The lattice parameter a, band gap and formation energy of 14 crystals of space group R3m that contain phosphorus are listed below. They were computed with VASP, using SCAN.

\begin{tabular}{lrrr}
\hline
crystal & a (Å) & band gap (eV) & formation energy (eV/atom) \\
\hline
Ga5Sb2P3 & 4.04 & 0.00 & -0.25 \\
AlSbP2 & 3.85 & 0.00 & -0.10 \\
InBPN & 3.37 & 0.30 & -0.28 \\
AlTlAsP & 4.13 & 0.39 & -0.23 \\
B5Sb2P3 & 3.41 & 0.40 & 0.02 \\
Al5Sb2P3 & 4.06 & 0.58 & -0.44 \\
B5As2P3 & 3.27 & 1.24 & -0.32 \\
AlGa2In2P5 & 3.98 & 1.25 & -0.43 \\
B5As4P & 3.34 & 1.34 & -0.17 \\
Al4InP5 & 3.92 & 1.40 & -0.65 \\
AlInP2 & 4.01 & 1.65 & -0.51 \\
AlInAsP & 4.09 & 1.66 & -0.48 \\
GaAlP2 & 3.86 & 1.85 & -0.60 \\
NaPCO & 4.11 & 2.76 & -0.59 \\
\hline
\end{tabular}

- In most cases, a higher formation energy goes with a smaller band gap.
- Compare B5Sb2P3 with Ga5Sb2P3. The formation energy is higher for B5Sb2P3 (0.02 eV/atom) than for Ga5Sb2P3 (-0.25 eV/atom). Still, the band gap of B5Sb2P3 is larger, at 0.40 eV against 0.00 eV.
- Consider B5Sb2P3 0.40 eV, Al5Sb2P3 0.58 eV, Ga5Sb2P3 0.00 eV. Only one element changes, going down its group. The band gap shows no steady trend.

Not every crystal here has been made. Calculations of this kind cannot tell whether it can be. Some are known only on paper.